The table below lists the gap between filled and empty levels and maximum atomic spin moment of 11 point defects in crystals that contain nitrogen. All values were calculated with LAK in VASP. Lattice and atomic positions were taken from an earlier relaxation carried out with PBEsol.

| crystal | crystal structure | defect | gap between filled and empty levels (eV) | max. spin moment of an atom (μB) |
|---|---|---|---|---|
| TiSiGe2N4O2 | P1 | 25% C | 1.7 | 0.4 |
| Si2GeSn3N8 | Pm | 6.25% C | 1.4 | 0.4 |
| AlB5N6 | R3 | Si-doped, cell of 48 atoms | 1.3 | 0.3 |
| BaSi6N8 | Imm2 | 12.5% C | 1.2 | 0.4 |
| AlN | wurtzite | N interstitial, −0.5% biaxial strain in the (0001) plane, cell of 37 atoms | 0.9 | 0.5 |
| Si3Ge3N8 | R3 | N vacancy (next to 2 Ge and 1 Si), cell of 27 atoms | 0.8 | 0.2 |
| MgGeN2 | R3m | N interstitial, cell of 29 atoms | 0.6 | 0.3 |
| Al3GaB2N6 | Cm | N vacancy (site 6 of 6), cell of 35 atoms | 0.2 | 0.3 |
| NaNO3 | R-3c | 25% Si | 0.0 | 0.3 |
| Mg2SiSnN4 | I-4 | In-doped, cell of 32 atoms | 0.0 | 0.1 |
| GaN | wurtzite | Pb-doped, cell of 36 atoms | 0.0 | 0.2 |

As a rule, where the maximum atomic spin moment is larger, the gap between filled and empty levels is larger too. Compare NaNO3 with 25% Si with the N vacancy in Si3Ge3N8: although NaNO3 with 25% Si has the larger maximum atomic spin moment, 0.3 μB as opposed to 0.2 μB, its gap between filled and empty levels (0.0 eV) is smaller than that of the N vacancy in Si3Ge3N8 (0.8 eV). The 4 crystals that contain germanium have a mean gap between filled and empty levels of 1.1 eV, the others one of 0.5 eV.